# Results for oxygen interstitials in crystals that contain nitrogen: defect formation energy, maximum shift of a host atom and density of states near the Fermi level

Listed below are 13 oxygen interstitials in crystals that contain nitrogen together with their defect formation energy, maximum shift of a host atom and density of states near the Fermi level, as calculated with PBEsol using the unnamed code.

| crystal | crystal structure | defect | defect formation energy (eV) | max. shift of a host atom (Å) | DOS within 0.4 eV of the Fermi level (states/eV per atom) |
|---|---|---|---|---|---|
| Ti5Ge3N | P6_3/mcm | O interstitial, cell of 37 atoms | −1.4 | 2.12 | 0.53 |
| MoN | P6_3/mmc | O interstitial, −0.8% biaxial strain in the (0001) plane, cell of 33 atoms | 3.1 | 0.50 | 0.40 |
| Nb5CN4 | I4/m | O interstitial, cell of 31 atoms | 1.3 | 0.46 | 0.38 |
| HfTi3N4 | C2/m | O interstitial, cell of 33 atoms | 1.2 | 0.36 | 0.37 |
| Zr3NbN4 | Cmmm | O interstitial, cell of 33 atoms | 0.1 | 0.32 | 0.34 |
| Zr3TiNb2N6 | Cm | O interstitial, cell of 25 atoms | 0.4 | 0.30 | 0.33 |
| Hf4TiN5 | I4/mmm | O interstitial, cell of 51 atoms | −0.3 | 0.46 | 0.30 |
| Zr5HfN6 | P2/m | O interstitial, cell of 25 atoms | −0.2 | 0.28 | 0.28 |
| Nb4WCN4 | P3m1 | O interstitial, cell of 41 atoms | 2.2 | 0.72 | 0.23 |
| Zr2CN | R-3m | O interstitial, cell of 29 atoms | −0.3 | 0.27 | 0.21 |
| ScHf6N8 | Fm-3m | O interstitial, cell of 31 atoms | 0.7 | 0.18 | 0.15 |
| NbN | WC type | O interstitial, cell of 37 atoms | 0.5 | 0.15 | 0.12 |
| Ta2NbN3 | P-62c | O interstitial, cell of 37 atoms | −2.1 | 0.07 | 0.11 |

The table shows a tendency for the maximum shift of a host atom to be larger in crystals whose density of states near the Fermi level is higher. One counterexample is the O interstitial in HfTi3N4, whose density of states near the Fermi level of 0.37 states/eV per atom is higher than that of the O interstitial in Nb4WCN4 (0.23 states/eV per atom). Its maximum shift of a host atom of 0.36 Å is nevertheless smaller than the 0.72 Å found for the O interstitial in Nb4WCN4. The mean maximum shift of a host atom is 0.81 Å among the 4 crystals that contain titanium and 0.33 Å among the others. Of all entries, the O interstitial in Ti5Ge3N shows the largest maximum shift of a host atom and the O interstitial in Ta2NbN3 the smallest, with values of 2.12 Å and 0.07 Å. Each defect is neutral. Its energy is taken for atoms exchanged with the pure elements.